For 12 point defects in crystals that contain arsenic, the table gives the defect formation energy and maximum shift of a host atom. These are calculated values, obtained with PBE in VASP.

```
crystal      crystal structure                                                      defect  defect formation energy (eV)  max. shift of a host atom (Å)
SrPtAs                P6_3/mmc                                Pt vacancy, cell of 23 atoms                          1.16                          0.054
AlInAsP                    R3m                         As-on-In antisite, cell of 28 atoms                          1.28                          0.187
AlGa3Sb2As2               Pmm2           As-on-Ga antisite (site 3 of 3), cell of 32 atoms                          1.45                          0.142
GaInAs2                    R3m                         As-on-Ga antisite, cell of 28 atoms                          1.61                          0.165
In2AsP                     R3m  As-on-In antisite (next to 1 As and 3 P), cell of 32 atoms                          1.66                          0.079
Al2AsP                   P-4m2                         As-on-Al antisite, cell of 32 atoms                          2.40                          0.180
Ga2AsN                    P3m1                           As interstitial, cell of 33 atoms                          2.80                          2.172
BaRu2As2                I4/mmm                                Ba vacancy, cell of 24 atoms                          2.93                          0.143
Al2GaBAs4                   Pm                  As vacancy (site 2 of 4), cell of 31 atoms                          3.24                          0.507
K4BeAsP                    R3m                                As vacancy, cell of 27 atoms                          3.41                          0.207
CoAs3                     Im-3                         As-on-Co antisite, cell of 32 atoms                          3.64                          0.225
Al7As3P4                   R3m                   P vacancy (site 2 of 4), cell of 41 atoms                          4.10                          0.491
```

Of all the crystals in the table, the P vacancy in Al7As3P4 has the highest defect formation energy, 4.10 eV, and the Pt vacancy in SrPtAs the lowest, 1.16 eV. Crystals with a higher defect formation energy mostly have a larger maximum shift of a host atom as well. The As-on-In antisite in In2AsP and the As-on-In antisite in AlInAsP go against this. Although the As-on-In antisite in In2AsP has the higher defect formation energy of the two (1.66 eV and 1.28 eV), its maximum shift of a host atom of 0.079 Å is smaller than the 0.187 Å of the As-on-In antisite in AlInAsP. Averaged over the 3 crystals that contain indium, the defect formation energy is 1.52 eV, compared with 2.79 eV for the remaining crystals.